The band gap, ionisation energy and electron affinity of films that contain aluminium

Here are 16 films that contain aluminium, each with its band gap, ionisation energy and electron affinity. None of these numbers is measured. They come from LDA calculations that I ran in GPAW 26.7.0. The geometries were relaxed beforehand, using r2SCAN.

| crystal | crystal structure | film | band gap (eV) | ionisation energy (eV) | electron affinity (eV) |
|---|---|---|---|---|---|
| AlGa2As3(100) | Imm2 | 10.0 Å | 0.76 | 5.27 | 4.5 |
| AlB3P2N2(010) | Cm | 7.6 Å | 0.75 | 5.09 | 4.3 |
| AlP(11-20) | wurtzite | 11.6 Å | 1.81 | 5.90 | 4.1 |
| Al3Ga2P5(010) | Cm | 7.7 Å | 1.29 | 5.78 | 4.5 |
| AlAs(001) | Pa-3 | 7.0 Å | 1.66 | 5.78 | 4.1 |
| AlGa2Sb3(11-20) | P3m1 | 8.8 Å | 0.72 | 4.72 | 4.0 |
| Al2InSb3(010) | Imm2 | 20.0 Å | 0.63 | 4.73 | 4.1 |
| AlGeP(11-20) | P3m1 | 7.8 Å | 0.55 | 5.18 | 4.6 |
| Al2AsP(11-20) | R3m | 3.9 Å | 2.11 | 6.05 | 3.9 |
| AlBN2(11-20) | P3m1 | 8.6 Å | 2.78 | 5.44 | 2.7 |
| AlPO4(110) | C222_1 | 5.1 Å | 5.76 | 8.68 | 2.9 |
| AlGa2B3N6(010) | Cm | 4.3 Å | 0.58 | 5.21 | 4.6 |
| Al2GaAsP2(010) | Imm2 | 5.9 Å | 0.37 | 5.63 | 5.3 |
| AlIn2As3(010) | Imm2 | 18.9 Å | 0.57 | 5.12 | 4.6 |
| Ga3AlN4(010) | Cm | 4.7 Å | 1.42 | 5.80 | 4.4 |
| Al2Se3(010) | Cc | 10.0 Å | 1.68 | 6.13 | 4.4 |

Crystals with a higher ionisation energy mostly turn out to have a larger band gap as well. Al2GaAsP2(010) and AlB3P2N2(010) break the pattern. With 5.63 eV, Al2GaAsP2(010) has the higher ionisation energy (against 5.09 eV for AlB3P2N2(010)), while its band gap of 0.37 eV is smaller than the 0.75 eV of AlB3P2N2(010). AlPO4(110) has the highest ionisation energy here (8.68 eV), while AlGa2Sb3(11-20) sits at the other end with 4.72 eV.